The following table holds calculated electron affinity and band gap for 8 films that contain selenium. The calculations used rev-vdW-DF2 and were run in CP2K. Relaxation of the crystal structures had been done with PBEsol before the present calculations.

```
crystal	crystal structure	film	electron affinity (eV)	band gap (eV)
Cd2SeS(11-20)	R3m	4.2 Å	3.974	1.982
Ga2SeS2(010)	Cc	6.6 Å	4.088	1.849
ZnSe(10-10)	wurtzite	13.8 Å	4.191	1.545
ZnCd2SeS2(100)	I-4m2	6.1 Å	4.188	1.519
Cd5TeSe2S2(100)	Imm2	8.6 Å	4.325	1.491
CdHgTeSe(11-20)	R3m	4.5 Å	3.929	1.429
LiBiTeSe(100)	Pmn2_1	4.4 Å	3.749	1.253
ScCuSe2(110)	I-42d	6.0 Å	4.322	1.177
```

The table shows no clear relation between band gap and electron affinity. No crystal here exceeds Cd5TeSe2S2(100) in electron affinity, and none falls below LiBiTeSe(100).